This table holds calculated values of transverse speed of sound and density of states at the Fermi level for 8 crystals of two elements. The calculations used PBE and were run in Quantum ESPRESSO. Unlike the other columns, the mean atomic mass comes from the formula and not from the calculations.

| crystal | transverse speed of sound (km/s) | DOS at the Fermi level (states/eV per atom) | mean atomic mass (u) |
|---|---|---|---|
| VN (rock salt) | 5.14 | 0.9 | 32.5 |
| MoSb (CsCl type) | 2.95 | 0.9 | 108.9 |
| FeMo (CsCl type) | 2.59 | 0.9 | 75.9 |
| WPb2 (P6_422) | 1.45 | 0.8 | 199.4 |
| FeNi3 (Cu3Au type) | 3.38 | 0.8 | 58.0 |
| YSe (rock salt) | 2.31 | 0.5 | 83.9 |
| TiC (rock salt) | 6.08 | 0.2 | 29.9 |
| NbN (WC type) | 5.13 | 0.1 | 53.5 |

The transverse speed of sound and the mean atomic mass tend to move in opposite directions. Where the transverse speed of sound is higher, the mean atomic mass is mostly lower. Compare MoSb and FeMo: the transverse speed of sound is 2.95 km/s for MoSb and 2.59 km/s for FeMo, while the mean atomic mass is 108.9 u and 75.9 u. Against the tendency, the mean atomic mass of MoSb is higher. The transverse speed of sound is highest for TiC at 6.08 km/s and lowest for WPb2 at 1.45 km/s.